For 15 crystals of space group Pmma, the mean nearest-neighbour distance, formation energy and transverse speed of sound were calculated with VASP 6.6.1 at the PBEsol level and are given in the table.

```
crystal    mean nearest-neighbour distance (Å)  formation energy (eV/atom)  transverse speed of sound (km/s)
MgCd                                      3.02                       -0.13                             1.998
HfWO5                                     1.91                       -2.72                             3.182
SrCa                                      3.97                        0.02                             1.917
NbPt                                      2.77                       -0.67                             2.840
GeSn                                      2.59                        0.06                             2.200
Sr2SiGeO6                                 2.00                       -2.63                             4.867
Nb3V                                      2.70                        0.04                             2.070
RuW                                       2.68                        0.07                             2.513
TaPt                                      2.78                       -0.65                             2.482
CaPbO2                                    2.31                       -2.00                             1.649
ZnCdSnO4                                  2.03                       -1.49                             2.749
CoPt                                      2.58                       -0.07                             2.361
VWB4                                      1.93                       -0.45                             4.512
ScInN2                                    2.13                       -0.90                             3.238
CoW                                       2.57                        0.02                             2.579
```

Crystals with a larger mean nearest-neighbour distance mostly have a lower transverse speed of sound. One exception is NbPt. Its mean nearest-neighbour distance is larger than that of CaPbO2 (2.77 Å against 2.31 Å), but its transverse speed of sound, 2.840 km/s, is higher than that of CaPbO2, 1.649 km/s. HfWO5 and VWB4 differ little in mean nearest-neighbour distance (1.91 Å against 1.93 Å) but clearly in transverse speed of sound (3.182 km/s against 4.512 km/s).